Crystals of space group P4/nmm compared by mean nearest-neighbour distance, product of resistivity and mean free path and c-axis Drude plasma energy

Listed are 12 crystals of space group P4/nmm together with their mean nearest-neighbour distance, product of resistivity and mean free path and c-axis Drude plasma energy. The values were calculated in VASP with PBEsol.

| crystal | mean nearest-neighbour distance (Å) | resistivity × mean free path (×10⁻¹⁶ Ω m²) | c-axis Drude plasma energy (eV) |
|---|---|---|---|
| ZrGeSb | 2.83 | 18.37 | 2.318 |
| HfNbN | 2.17 | 12.26 | 3.911 |
| LiTi | 2.76 | 11.80 | 3.985 |
| TiCuMo | 2.61 | 11.16 | 3.913 |
| TiAl | 2.81 | 10.47 | 4.285 |
| AgPb | 2.94 | 10.09 | 6.576 |
| ZrWN | 2.19 | 9.93 | 3.149 |
| Nb2Pd | 2.73 | 9.76 | 4.087 |
| AgPd | 2.77 | 9.28 | 5.652 |
| FeW | 2.53 | 8.16 | 4.769 |
| PtRh | 2.67 | 4.33 | 6.831 |
| PdPt | 2.74 | 4.07 | 7.290 |

Taken as a whole, the data suggest that a higher c-axis Drude plasma energy is usually accompanied by a smaller product of resistivity and mean free path. An exception is LiTi compared with ZrWN: its c-axis Drude plasma energy is higher, 3.985 eV against 3.149 eV, yet its product of resistivity and mean free path, 11.80 ×10⁻¹⁶ Ω m², is larger than the 9.93 ×10⁻¹⁶ Ω m² of ZrWN.